### Density and volume per atom for a set of crystals of four elements

Here are 9 crystals of four elements with their density and volume per atom. None of these numbers were measured. They come from rev-vdW-DF2 calculations run in VASP. The mean atomic mass is not a calculated result. It follows directly from each formula.

```
crystal              density (g/cm³)  mean atomic mass (u)  volume per atom (Å³)
ZrWTeSe3 (P3m1)                  7.4                 106.6                 23.91
ZrNb2PdSi4 (Pm)                  6.4                  62.0                 16.16
Ge4SnTe4Se (P4mm)                5.8                  99.9                 28.57
Ga2CdSiO6 (P-6m2)                5.3                  37.6                 11.83
InAuAsCl (P3m1)                  5.9                 105.5                 29.66
Cd2CuCl2O2 (I4/mmm)              6.1                  55.9                 15.28
Pt2Sn2SeS7 (P3m1)                6.1                  77.6                 21.00
HfW3Te2Se6 (P-6m2)               8.9                 121.6                 22.66
Bi2Sb2Te5S (Cm)                  6.8                 133.2                 32.36
```

As a rule, the mean atomic mass goes up with the density. It is a tendency, not a law. Not every crystal fits. ZrNb2PdSi4 has a higher density than InAuAsCl, 6.4 g/cm³ against 5.9 g/cm³. Yet its mean atomic mass is lower, 62.0 u against 105.5 u. InAuAsCl has the heavier atoms, but it is still less dense than ZrNb2PdSi4. Density is the mean atomic mass over the volume per atom. The volume per atom of InAuAsCl is 29.66 Å³, and that of ZrNb2PdSi4 is 16.16 Å³. The larger volume decides the matter. At the top for density stands HfW3Te2Se6, with 8.9 g/cm³. At the bottom stands Ga2CdSiO6, with 5.3 g/cm³. On average, the density is 7.2 g/cm³ for the 4 crystals that contain tellurium, and 6.0 g/cm³ for the others.

Keep in mind that a calculated crystal is not always a real one. These results do not show whether each can be made, and some exist only on paper.